The following table lists 17 niobium vacancies together with their density of states near the Fermi level and defect formation energy, values that were obtained from PBE+D3(BJ) calculations carried out in VASP 6.6.1.

```
crystal,crystal structure,defect,DOS within 0.4 eV of the Fermi level (states/eV per atom),defect formation energy (eV)
Nb2W2Se7S,P3m1,"Nb vacancy (site 1 of 2), cell of 47 atoms",0.32,4.2
NbWSe2S2,P3m1,"Nb vacancy, cell of 23 atoms",0.26,4.7
Nb2ReMoS8,Pmm2,"Nb vacancy (site 2 of 2), cell of 23 atoms",0.57,7.4
NbWTe2Se2,P3m1,"Nb vacancy, cell of 23 atoms",0.30,3.0
Nb2TeS3,Pmn2_1,"Nb vacancy (5-fold site), cell of 23 atoms",0.48,4.2
NbWSe4,P-6m2,"Nb vacancy, cell of 23 atoms",0.28,4.3
Nb2W2Se5S3,P3m1,"Nb vacancy (next to 6 Se), cell of 35 atoms",0.35,4.4
TaNbSeS3,P3m1,"Nb vacancy, cell of 23 atoms",0.61,5.9
Nb3VSe8,P3m1,"Nb vacancy (site 1 of 3), cell of 35 atoms",0.66,4.5
NbPBr,P-6m2,"Nb vacancy (next to 6 P), −0.75% biaxial strain in the (0001) plane, cell of 23 atoms",0.54,2.2
NbTeSe,P-6m2,"Nb vacancy (next to 6 Te), cell of 23 atoms",0.62,2.3
NbMoSe2S2,P3m1,"Nb vacancy, cell of 23 atoms",0.26,4.7
TaNbSe3S,P3m1,"Nb vacancy, cell of 23 atoms",0.58,5.0
Nb2WMoSe8,Pmm2,"Nb vacancy (site 2 of 2), cell of 23 atoms",0.60,5.2
NbMoSe4,Cm,"Nb vacancy, cell of 35 atoms",0.53,5.3
NbWS4,Pmmn,"Nb vacancy, cell of 23 atoms",0.50,6.5
NbAs2,I4/mmm,"Nb vacancy, cell of 26 atoms",0.44,2.6
```

Taken as a group, the 7 crystals that contain tungsten show a mean density of states near the Fermi level of 0.37 states/eV per atom, compared with 0.53 states/eV per atom for the others. In this table, the defect formation energy and the density of states near the Fermi level do not appear to be related in any clear way. All defects are treated as neutral, with their energies given for the exchange of atoms with the pure elements.